## Crystals of two elements compared by Fermi velocities

The table lists the Fermi velocities of 12 crystals of two elements, calculated with rSCAN in VASP 6.6.1. The calculations start from structures already relaxed with PBE. The formula alone fixes the mean atomic mass, so it is not a calculated result.

```
crystal	mean Fermi velocity (×10⁵ m/s)	mean atomic mass (u)
VN (rock salt)	4.3	32.47
FeNi (R-3m)	3.6	57.27
HfN (NiAs type)	6.3	96.25
IrSn (NiAs type)	8.1	155.47
NbIr (P4/mmm)	6.4	142.56
Si3C (R3m)	6.5	24.07
MnPd3 (Cu3Au type)	4.1	93.55
BaSi2 (CdI2 type)	5.7	64.50
NbN (rock salt)	8.8	53.46
SiC (WC type)	11.2	20.05
MnNi3 (Cu3Au type)	4.6	57.75
Co3Rh (Cu3Au type)	4.0	69.93
```

Knowing the Fermi velocity tells us little about the mean atomic mass here.